### Band gap and volume per atom for a set of crystals that contain oxygen

The following table gathers calculated band gap and volume per atom for 11 crystals that contain oxygen. The calculations were performed in SIESTA at the PBE+U level.

| crystal | structure | band gap (eV) | volume per atom (Å³) |
|---|---|---|---|
| HfSiO4 | F-43m | 5.14 | 23.561 |
| Ti2SnPb3O9 | P4/mmm | 2.10 | 13.226 |
| HfTiPb2O6 | P4mm | 2.53 | 13.868 |
| V4AgBiO12 | P-1 | 1.72 | 15.406 |
| Ba2TiPbO6 | P4mm | 0.53 | 15.252 |
| CuPb2BrO2 | R-3m | 1.89 | 23.191 |
| CuPb2H4Br2O4 | P4mm | 1.46 | 16.293 |
| Mg2CrSO8 | Amm2 | 2.73 | 12.170 |
| NbVO5 | Cm | 1.84 | 13.505 |
| CuPb2H4BrClO4 | P4mm | 1.41 | 15.849 |
| BaSrMnSnO6 | P3m1 | 2.11 | 15.265 |

Within this table, the volume per atom and the band gap show no clear relation to one another. With volumes per atom of 23.561 Å³ and 23.191 Å³, HfSiO4 and CuPb2BrO2 are hardly distinguishable in this respect, yet the band gap is 5.14 eV for the one and 1.89 eV for the other.